This table gives the minimum direct gap and effective electron mass of 14 crystals that contain bismuth. The figures were calculated, using rev-vdW-DF2 within VASP.

| crystal | structure | minimum direct gap (eV) | electron mass (mₑ) |
|---|---|---|---|
| NbSn2BiO6 | R3 | 2.509 | 1.21 |
| Sc2BiBrO4 | P4/mmm | 2.400 | 0.87 |
| Sc2BiIO4 | P4/mmm | 2.269 | 0.87 |
| BiF5 | P6_3/mmc | 2.026 | 0.69 |
| BiSI | Pnma | 1.720 | 0.33 |
| TaPb2BiO6 | Pmm2 | 1.607 | 0.54 |
| Bi2S2O | P4/nmm | 0.907 | 0.22 |
| CuBiNF | P3m1 | 0.775 | 0.75 |
| ScSnBiTe4 | R3m | 0.691 | 0.94 |
| MnBiS3 | C2/m | 0.651 | 0.57 |
| Sr2Bi2Se5 | P-3m1 | 0.583 | 0.19 |
| ScBiSb2Te6 | R3m | 0.445 | 0.53 |
| Sn3Bi6Te11Se | Cm | 0.378 | 0.12 |
| Pb2Bi2Se5 | P-3m1 | 0.347 | 0.14 |

There is a tendency, rather than a strict rule, for a larger minimum direct gap to accompany a larger effective electron mass. One case running against this is BiF5, whose minimum direct gap (2.026 eV) exceeds that of ScSnBiTe4 (0.691 eV) while its effective electron mass (0.69 mₑ) is smaller than that of ScSnBiTe4 (0.94 mₑ). If we separate out the 5 crystals that contain oxygen, their mean minimum direct gap comes to 1.938 eV, compared with 0.846 eV for the rest.

These results do not tell us which of the crystals can be made. Some of them exist only on paper.